The table covers 19 phosphorus-doped crystals. Their change in volume per atom and distance to the site's neighbours were not measured but calculated, using SevenNet-l3i5 as implemented in SevenNet 0.13.0.

```
crystal     crystal structure                                                                defect  change in volume (%)  mean distance to neighbours (Å)
SrCaRu2O6                Amm2                                             P-doped, cell of 30 atoms                   3.9                           2.1325
Al2GaN3                  P3m1                                             P-doped, cell of 48 atoms                   2.5                           2.1652
RuO2                 P4_2/mnm                                             P-doped, cell of 24 atoms                   2.9                           2.1676
SiC                    P6_3mc                                             P-doped, cell of 32 atoms                   3.6                           2.1750
IrRuO4                   Cmmm    P-doped, −1.5% biaxial strain in the (100) plane, cell of 24 atoms                   2.5                           2.1952
BaSrTi2O6                I4mm                                             P-doped, cell of 40 atoms                   3.8                           2.2058
SiO2                       P1                                             P-doped, cell of 24 atoms                   1.6                           2.2122
TiCrC2                   R-3m                                             P-doped, cell of 28 atoms                   3.1                           2.2480
ZnGeO3                   Pnma                                             P-doped, cell of 40 atoms                   3.7                           2.2521
ZnS                  wurtzite                                             P-doped, cell of 36 atoms                   0.6                           2.3205
TiO2                   P3_121                                             P-doped, cell of 27 atoms                   0.4                           2.3640
TaNb4CN4                P-6m2                                             P-doped, cell of 40 atoms                   1.9                           2.3941
Si5Ge3                   P3m1     P-doped, −3% biaxial strain in the (0001) plane, cell of 32 atoms                   0.1                           2.4010
ScZnGaO4                  R3m                                             P-doped, cell of 28 atoms                   3.9                           2.4228
Mg2ZnCdS4                  Pm                                             P-doped, cell of 32 atoms                   0.8                           2.4372
Si7Ge5                   P3m1                                             P-doped, cell of 36 atoms                   0.1                           2.4466
ZnCdAs4                  F222                                             P-doped, cell of 24 atoms                  -0.9                           2.4552
In5AgSe4S4              P-42m                                             P-doped, cell of 28 atoms                  -1.4                           2.4939
KLuS2                    C2/m  P-doped, −1.5% biaxial strain in the (10-10) plane, cell of 36 atoms                   0.3                           2.6858
```

Where the distance to the site's neighbours was larger, the change in volume per atom was mostly smaller. An example that did not follow was P-doped ScZnGaO4 against P-doped Al2GaN3. The distance to the site's neighbours was 2.4228 Å for P-doped ScZnGaO4 and 2.1652 Å for P-doped Al2GaN3, yet the change in volume per atom of P-doped ScZnGaO4 (3.9 %) was larger than that of P-doped Al2GaN3 (2.5 %). Another exception was found for P-doped ZnGeO3, which had a larger distance to the site's neighbours than P-doped IrRuO4 (2.2521 Å and 2.1952 Å) but a change in volume per atom that was larger (3.7 % and 2.5 %).